Each of the 10 films with (010) faces in the table has its mean nearest-neighbour distance and surface energy listed, as calculated with PBEsol in GPAW.

| crystal | crystal structure | film | mean nearest-neighbour distance (Å) | surface energy (J/m²) |
|---|---|---|---|---|
| Nb2WMo3(010) | Cmm2 | 9.0 Å | 2.688 | 2.934 |
| MgZn3O4(010) | Amm2 | 3.9 Å | 1.901 | 2.880 |
| AlCo2Ir(010) | Immm | 6.1 Å | 2.431 | 2.195 |
| TiAl2N3(010) | Pmmn | 4.1 Å | 2.020 | 1.634 |
| Sr2Ge(010) | Pnma | 7.7 Å | 3.044 | 0.675 |
| In3As2P(010) | Imm2 | 6.4 Å | 2.581 | 0.607 |
| NaBS2(010) | P2_1/c | 8.2 Å | 1.989 | 0.424 |
| ZnCdSe2(010) | Cm | 6.2 Å | 2.451 | 0.346 |
| Cd2HgTe2S(010) | Imm2 | 6.7 Å | 2.638 | 0.274 |
| BaSnS2(010) | P2_1/c | 18.1 Å | 2.687 | 0.235 |

The largest mean nearest-neighbour distance in the table belongs to Sr2Ge(010), at 3.044 Å. At the other end is MgZn3O4(010), with 1.901 Å. Sorting the crystals by surface energy leaves the mean nearest-neighbour distances without a clear trend.